### Crystals of space group P3m1: transverse speed of sound, Young's modulus and bulk modulus

UPET was used to calculate transverse speed of sound, Young's modulus and bulk modulus at the PET-OMat-S level for 8 crystals of space group P3m1, and the table reports the values obtained. The mean atomic mass is not a calculated result. It follows directly from the chemical formula.

```
crystal     mean atomic mass (u)  transverse speed of sound (km/s)  Young's modulus (GPa)  bulk modulus (GPa)
Ge11Pb5                    114.7                              1.84                     55               42.03
Al2InAs3                    65.6                              2.79                     84               59.42
In2NiAgAu                  118.6                              1.38                     53               85.35
TiAlCu                      46.1                              2.45                     84               96.98
AlCo5Ag6                    80.7                              1.96                     95              115.39
Ni2AuPtSi2                  94.3                              1.97                    116              138.33
MnFeCo                      56.6                              3.67                    302              189.46
ZrHf4NbN6                   81.8                              3.38                    340              253.27
```

- Of all entries, MnFeCo has the highest transverse speed of sound, 3.67 km/s, and In2NiAgAu the lowest, 1.38 km/s.
- Crystals with a higher transverse speed of sound mostly have a higher Young's modulus as well.
- The tendency does not hold for Al2InAs3 compared with Ni2AuPtSi2. Although the transverse speed of sound of Al2InAs3 is higher (2.79 km/s against 1.97 km/s), its Young's modulus, 84 GPa, is lower than the 116 GPa of Ni2AuPtSi2.